The table below lists the effective hole mass, formation energy and density of 10 crystals of four elements, calculated with r2SCAN+D3(BJ)-ATM in the unnamed plane-wave code.

```
crystal,structure,hole mass (mₑ),formation energy (eV/atom),density (g/cm³)
BaHfAl2O6,R32,1.076,-3.18,7.204
AlInCdO4,R3m,2.728,-2.15,6.214
LaAgSeO,P3m1,0.258,-1.83,6.069
LaY3Al4O12,Im-3m,0.796,-3.59,5.779
In4TeSeS2,P3m1,0.355,-0.62,5.123
SrAlGaSe4,P4/nbm,0.728,-1.35,4.467
SrCdSn2P4,I-4,0.233,-0.32,4.243
MgCdSn2P4,I-4,0.274,-0.29,4.142
NaMgGaO3,C2/c,2.307,-2.12,3.996
CaCdSn2P4,I-4,0.331,-0.35,3.964
```

As a rule, the formation energy goes down as the effective hole mass goes up, though not in every case. AlInCdO4 does not fit this tendency. Its effective hole mass is larger than that of LaY3Al4O12 (2.728 mₑ against 0.796 mₑ), yet its formation energy is higher (-2.15 eV/atom against -3.59 eV/atom). Likewise, In4TeSeS2 does not follow the pattern relative to LaAgSeO. Its effective hole mass is larger (0.355 mₑ, compared with 0.258 mₑ for LaAgSeO), and yet its formation energy of -0.62 eV/atom is higher than the value of -1.83 eV/atom for LaAgSeO. Whether all of these crystals can be made is not something these calculations show. A few of them exist only on paper.